Calculated distance to the site's neighbours and change in volume per atom of point defects in crystals that contain tungsten

For 14 point defects in crystals that contain tungsten, the table gives the distance to the site's neighbours and change in volume per atom. The calculations used PBE+D3(BJ) as implemented in GPAW 26.7.0.

| crystal | crystal structure | defect | mean distance to neighbours (Å) | change in volume (%) |
|---|---|---|---|---|
| NbWS4 | P-6m2 | 25% P | 2.297 | 0.54 |
| W2SeS3 | R3m | F-doped, cell of 24 atoms | 2.331 | −1.40 |
| WMoTeSe3 | P3m1 | V-doped, cell of 24 atoms | 2.496 | −0.77 |
| HfWS4 | P-6m2 | 6.25% P | 2.568 | −0.71 |
| W2TeS3 | R3m | Ga-doped, cell of 24 atoms | 2.583 | 1.99 |
| W3MoSe6S2 | P3m1 | 16.7% As | 2.585 | −1.27 |
| WS2 | P6_3/mmc | 25% As | 2.669 | 1.44 |
| TaWS4 | P-6m2 | La-doped, cell of 24 atoms | 2.681 | 5.78 |
| WMoTe4 | P-6m2 | Nb-doped, cell of 24 atoms | 2.745 | −0.48 |
| W3MoSe3S5 | P3m1 | Sb-doped, cell of 36 atoms | 2.773 | 0.46 |
| WMoSe4 | P-3m1 | 16.7% Bi | 2.803 | 3.47 |
| WMoTe2S2 | P3m1 | 25% Sb | 2.821 | 3.22 |
| WMo3Se2S6 | Pmm2 | Bi-doped, cell of 24 atoms | 2.861 | 2.56 |
| W2Se3S | P3m1 | 25% Bi | 2.971 | 6.68 |

The distance to the site's neighbours is largest for W2Se3S with 25% Bi and smallest for NbWS4 with 25% P. Crystals with a larger distance to the site's neighbours mostly have a larger change in volume per atom as well. W3MoSe6S2 with 16.7% As and NbWS4 with 25% P go against this tendency. The distance to the site's neighbours of W3MoSe6S2 with 16.7% As is larger (2.585 Å against 2.297 Å), yet its change in volume per atom is smaller (−1.27 % against 0.54 %). Although WS2 with 25% As and La-doped TaWS4 have similar distances to the site's neighbours, 2.669 Å and 2.681 Å, their changes in volume per atom of 1.44 % and 5.78 % are clearly different.